Using UPET with PET-OMat-S+D3(BJ), the substitution energy and distance to the site's neighbours were calculated for each of 14 point defects in crystals that contain tin, and the table records the results.

| crystal | crystal structure | defect | substitution energy (eV) | mean distance to neighbours (Å) |
|---|---|---|---|---|
| PtSn2Se6 | P-3m1 | Ga-doped, cell of 36 atoms | 0.18 | 2.64 |
| ZnSi2SnO7 | C2 | Sb-doped, cell of 33 atoms | 5.80 | 1.96 |
| BaSnS2 | P2_1/c | La-doped, cell of 32 atoms | −0.15 | 2.96 |
| HfSn3Se6S2 | P3m1 | As-doped, cell of 36 atoms | 2.22 | 2.69 |
| TiSnS4 | P-3m1 | Br-doped, −1.2% biaxial strain in the (0001) plane, cell of 24 atoms | −0.38 | 2.68 |
| TiSnPb2O6 | P4mm | Sc-doped, cell of 40 atoms | −4.08 | 2.11 |
| PtSnS4 | P-3m1 | Sb-doped, cell of 24 atoms | 0.77 | 2.64 |
| ZnSnP2 | I-42d | Lu-doped, cell of 40 atoms | −0.97 | 2.61 |
| TiPtSn | half-Heusler | Ta-doped, cell of 24 atoms | 1.19 | 2.66 |
| HfSn2SeS5 | P3m1 | Te-doped, cell of 36 atoms | 0.72 | 2.87 |
| Si4SnC5 | P3m1 | B-doped, cell of 30 atoms | 1.50 | 1.96 |
| HfSnS4 | Imma | Al-doped, cell of 24 atoms | −0.80 | 2.45 |
| ZrSnSe3S | Cm | Hf-doped, cell of 36 atoms | −0.05 | 2.63 |
| SiGeSnN4 | Cc | Ga-doped, cell of 28 atoms | −0.76 | 1.89 |

Of all entries, Sb-doped ZnSi2SnO7 had the highest substitution energy (5.80 eV) and Sc-doped TiSnPb2O6 the lowest substitution energy (−4.08 eV). Comparing the columns for distance to the site's neighbours and substitution energy revealed no clear tendency in either direction. The 3 crystals that contain silicon had a mean substitution energy of 2.18 eV, against −0.12 eV for the rest.

All defects were taken as neutral. Their energies referred to atoms exchanged with the pure elements.